The rows hold 14 crystals of space group Pnma. Their formation energy and minimum direct gap are calculated values, obtained with PBEsol in SIESTA 5.4.2. The mean atomic masses need no calculation. The formulas fix them.

| crystal | formation energy (eV/atom) | mean atomic mass (u) | minimum direct gap (eV) |
|---|---|---|---|
| ZrO2 | -3.379 | 41 | 4.182 |
| NaMgF3 | -3.355 | 21 | 6.739 |
| MgHfO3 | -3.279 | 50 | 4.471 |
| Sr2WO5 | -2.938 | 55 | 2.821 |
| Ba2WO5 | -2.935 | 67 | 2.802 |
| Al2O3 | -2.835 | 20 | 3.495 |
| MgSiO3 | -2.800 | 20 | 5.809 |
| NaTaO3 | -2.790 | 50 | 2.549 |
| AlGaO3 | -2.454 | 29 | 2.739 |
| MgSnO3 | -2.084 | 38 | 2.056 |
| WPb2O5 | -1.802 | 85 | 1.912 |
| SrSnS3 | -1.249 | 61 | 1.001 |
| CdBiS2Cl | -0.753 | 84 | 1.949 |
| MgH2 | -0.217 | 9 | 3.245 |

Sort the rows by formation energy, and the minimum direct gap mostly falls. MgH2 breaks the tendency. With -0.217 eV/atom, its formation energy is higher than the -2.790 eV/atom of NaTaO3. Its minimum direct gap of 3.245 eV is larger than the 2.549 eV of NaTaO3. MgSiO3 and Sr2WO5 are another exception. MgSiO3 has the higher formation energy, -2.800 eV/atom against -2.938 eV/atom. Yet its minimum direct gap is larger, 5.809 eV against 2.821 eV. Compare Al2O3 (formation energy -2.835 eV/atom, minimum direct gap 3.495 eV) with MgSiO3 (formation energy -2.800 eV/atom, minimum direct gap 5.809 eV). The formation energy is nearly equal, the minimum direct gap is not. The minimum direct gap of NaMgF3 is the largest here, at 6.739 eV. That of SrSnS3 is the smallest, at 1.001 eV. The 5 crystals that contain magnesium have a mean minimum direct gap of 4.464 eV. The others average 2.606 eV.